Table of calculated surface energy, mean nearest-neighbour distance, maximum atomic spin moment and work function: films with (001) faces

Listed below are 12 films with (001) faces together with their surface energy, mean nearest-neighbour distance, maximum atomic spin moment and work function. Each value comes from a calculation with PBE in VASP.

```
crystal	crystal structure	film	surface energy (J/m²)	mean nearest-neighbour distance (Å)	max. spin moment of an atom (μB)	work function (eV)
Fe2NiPt3(001)	P2/m	13.2 Å	1.789	2.6410	3.117	5.1
MnP(001)	Pnma	5.9 Å	1.956	2.2801	2.346	5.0
CoNiPt(001)	P2/m	6.4 Å	1.346	2.5303	1.961	5.0
Ni(001)	fcc	7.0 Å	2.218	2.4436	0.712	4.9
Al2CoNi(001)	Cmcm	6.1 Å	1.728	2.4497	0.000	4.8
Co(001)	fcc	14.1 Å	2.496	2.4592	1.845	4.6
KFeSe2(001)	C2/c	7.8 Å	0.408	2.5392	2.172	4.5
Fe2Co2Ni(001)	C2/m	5.5 Å	2.578	2.4474	2.870	4.1
CePtSi2(001)	Cmcm	8.5 Å	1.208	2.5693	0.667	4.0
Fe(001)	bcc	9.9 Å	2.530	2.4413	2.947	3.9
Fe2N(001)	Pbcn	9.5 Å	1.579	1.8732	2.320	3.8
EuS(001)	rock salt	5.8 Å	0.466	2.8688	6.612	2.3
```

The largest maximum atomic spin moment in the table belongs to EuS(001) (6.612 μB), and the smallest belongs to Al2CoNi(001) (0.000 μB). No consistent pattern links the maximum atomic spin moment to the work function here. MnP(001) and Fe2N(001) have nearly the same maximum atomic spin moment (2.346 μB and 2.320 μB), yet their values of work function differ clearly: 5.0 eV and 3.8 eV.